## Crystals of two elements: densities of states near the Fermi level

For 13 crystals of two elements, the densities of states near the Fermi level were calculated with PBEsol using FLEUR. The results are collected in the following table. The structures used here are those obtained from a relaxation with r2SCAN. The mean atomic mass listed in the table is not a calculated result. It follows directly from the chemical formula.

| crystal | mean atomic mass (u) | DOS within 0.2 eV of the Fermi level (states/eV per atom) |
|---|---|---|
| Ag3Sb (Pmm2) | 111 | 0.29 |
| TaN (WC type) | 97 | 0.04 |
| Au5Sn (R32) | 184 | 0.27 |
| ScSn3 (P6_3/mmc) | 100 | 0.61 |
| Ni2Cu5 (C2/m) | 62 | 0.53 |
| LiIn (R-3m) | 61 | 0.48 |
| InAg5 (R32) | 109 | 0.28 |
| Cu3Sn (P6_3/mmc) | 77 | 0.26 |
| ZrAg5 (P4/mmm) | 105 | 0.48 |
| LaSi2 (I4_1/amd) | 65 | 0.47 |
| V3Mo2 (R-3m) | 69 | 0.85 |
| Cu2Ge (P4/nmm) | 67 | 0.35 |
| Zr3C2 (P6_3/mmc) | 60 | 0.26 |

The table does not suggest any clear connection between the density of states near the Fermi level and the mean atomic mass.